**Films with (001) faces and their band gap and electron affinity**

We calculated the band gap and electron affinity of 9 films with (001) faces with WC, using GPAW, and collected the results in the table. The structures themselves were relaxed with r2SCAN, not with the method used for the values.

```
crystal      crystal structure    film  band gap (eV)  electron affinity (eV)
MgGeO3(001)               Pnma   5.0 Å           2.33                     3.8
CsReO4(001)           I4_1/amd  14.7 Å           4.16                     3.2
TiO2(001)                 Pnma  18.1 Å           2.48                     4.1
BeO(001)              P4_2/mnm  13.4 Å           5.56                     1.4
PbS(001)             rock salt   6.0 Å           1.68                     2.9
Li4HN(001)              I4_1/a  12.3 Å           1.07                     1.3
InAs(001)                 Pa-3  11.1 Å           0.42                     4.3
ZrTiO4(001)               C2/m  21.7 Å           2.41                     3.8
PbSe(001)            rock salt   9.2 Å           0.78                     3.7
```

Among these crystals, Li4HN(001) has the smallest electron affinity (1.3 eV) and InAs(001) the largest (4.3 eV). Knowing the band gap of a crystal here tells you little about its electron affinity.